## Lattice parameter b and lattice parameter a of crystals of space group P2/m that contain selenium

Here we give the lattice parameter b and lattice parameter a for 8 crystals of space group P2/m that contain selenium. These are calculated values, obtained with SevenNet-0+D3(BJ) in SevenNet. Keep in mind that the mean atomic mass is taken from the formula and is not an output of the calculations.

| crystal | mean atomic mass (u) | b (Å) | a (Å) |
|---|---|---|---|
| Bi4Te4SeS | 145.74 | 4.26 | 7.3796 |
| BiSbTeSe2 | 123.26 | 4.17 | 7.2392 |
| In4Se3S3 | 79.24 | 3.86 | 6.8186 |
| Ga4TeSe3 | 80.43 | 3.84 | 6.6344 |
| ZrPtSe4 | 100.36 | 3.76 | 5.7651 |
| HfSnSe2S2 | 86.54 | 3.74 | 5.8134 |
| HfPtSe4 | 114.91 | 3.72 | 5.7572 |
| HfSeS | 96.51 | 3.66 | 5.9246 |

Sorting the table by lattice parameter a shows the lattice parameter b mostly increasing along with it. Compare HfSeS and ZrPtSe4. The lattice parameter a of HfSeS (5.9246 Å) is larger than that of ZrPtSe4 (5.7651 Å), but the lattice parameter b of HfSeS (3.66 Å) is smaller than that of ZrPtSe4 (3.76 Å). At the two ends of the lattice parameter b range stand Bi4Te4SeS, at the top with 4.26 Å, and HfSeS, at the bottom with 3.66 Å. Averaged over the 3 crystals that contain tellurium, the lattice parameter b is 4.09 Å. For the remaining crystals the mean is 3.75 Å.